This table collects the shear modulus and formation energy of 11 crystals of space group R3m that contain carbon. The values come from MACE-MPA-0 calculations carried out in MACE 0.3.16.

| crystal | shear modulus (GPa) | formation energy (eV/atom) |
|---|---|---|
| ZrHf4C4O | 159.1 | −1.38 |
| Al2CO | 79.5 | −1.18 |
| Sc2Hf3C4N | 147.9 | −1.03 |
| ZrTaSiC | 49.2 | −0.57 |
| TaNb3C3 | 73.9 | −0.55 |
| HfTaAl4C5 | 117.3 | −0.37 |
| NbWSiC | 59.4 | −0.20 |
| Si9C5 | 68.5 | 0.07 |
| Si6Ge3SnC4 | 17.6 | 0.11 |
| Si8SnC | 30.7 | 0.25 |
| Si3GeC | 39.9 | 0.32 |

- Si3GeC shows the highest formation energy of the set, 0.32 eV/atom, and ZrHf4C4O the lowest, −1.38 eV/atom.
- A higher formation energy generally goes with a lower shear modulus.
- An exception is HfTaAl4C5. With a higher formation energy than ZrTaSiC (−0.37 eV/atom and −0.57 eV/atom), it has the higher shear modulus (117.3 GPa and 49.2 GPa).
- Crystals that contain silicon, 6 in number, show a mean formation energy of 0.00 eV/atom, while the others show −0.90 eV/atom.